What we had here were 9 crystals that contain zinc, and for each of them we calculated the formation energy, mean nearest-neighbour distance, density and band gap with PBEsol, using SIESTA 5.4.2.

| crystal | structure | formation energy (eV/atom) | mean nearest-neighbour distance (Å) | density (g/cm³) | band gap (eV) |
|---|---|---|---|---|---|
| SrZn2Sb2 | P-3m1 | −0.419 | 2.80 | 5.84 | 0.00 |
| Zn2AuGe | F-43m | 0.092 | 2.76 | 10.31 | 0.00 |
| Zn3Pt3SnSb | Pmm2 | −0.199 | 2.67 | 12.81 | 0.00 |
| TiZn2Pt | Heusler | −0.501 | 2.63 | 11.08 | 0.00 |
| Zn4Al7Ga | R3m | 0.132 | 2.58 | 4.07 | 0.00 |
| ZnCd3Se2S2 | Pm | −0.592 | 2.49 | 5.11 | 0.74 |
| Zn2SeS | Pmc2_1 | −0.699 | 2.37 | 4.72 | 1.79 |
| ZnCo6GeC2 | P4/mmm | −0.075 | 1.99 | 8.52 | 0.00 |
| ZnBe2CdO4 | Pm | −1.990 | 1.75 | 5.53 | 1.42 |

Zn4Al7Ga stood out with the highest formation energy of the set, 0.132 eV/atom, and ZnBe2CdO4 with the lowest formation energy, −1.990 eV/atom. As a tendency rather than a strict rule, the crystals with the higher formation energies had the smaller band gaps. One exception was Zn2SeS against ZnBe2CdO4. Zn2SeS had the higher formation energy (−0.699 eV/atom against −1.990 eV/atom), yet its band gap was larger, 1.79 eV against 1.42 eV.

Band gaps from PBEsol tend to be smaller than the measured ones. We should keep in mind that calculations of this kind do not settle whether all of these crystals can be made. Some are known only on paper.